### Change in volume per atom, distance to the site's neighbours and gap between filled and empty levels of point defects in crystals that contain oxygen

We calculated the change in volume per atom, distance to the site's neighbours and gap between filled and empty levels of 12 point defects in crystals that contain oxygen with r2SCAN, running the calculations in the unnamed code. The table gathers the results.

```
crystal,crystal structure,defect,change in volume (%),mean distance to neighbours (Å),gap between filled and empty levels (eV)
BaTiO3,Amm2,"Ca-doped, cell of 40 atoms",-1.416,2.8030,2.650
LiNbO2,P6_3/mmc,6.25% Se,6.393,2.3934,1.656
CaO2,C2/c,5.56% Y,0.396,2.3359,0.000
YVO4,I4_1/a,"Se-doped, cell of 24 atoms",6.349,2.2682,1.515
Al2O3,R-3c,"Er-doped, cell of 40 atoms",3.837,2.1752,3.432
ScTaO4,Pc,6.25% F,0.539,2.1525,0.000
ZnCdO2,Pmm2,"25% In, +1% biaxial strain in the (100) plane",0.589,2.1275,0.000
In2CdO4,spinel,25% Ga,-4.747,2.0379,1.614
LaVO4,P2_1/c,"Hf-doped, cell of 24 atoms",3.209,1.9770,0.848
Nb2O5,C2/c,8.33% V,-1.139,1.9302,2.576
TiO2,P4_2/mnm,"Ge-doped, cell of 48 atoms",3.459,1.8841,0.000
CrReO4,P-43m,3.12% N,-0.551,1.8281,0.000
```

Knowing the change in volume per atom of a crystal in this table tells you little about its distance to the site's neighbours.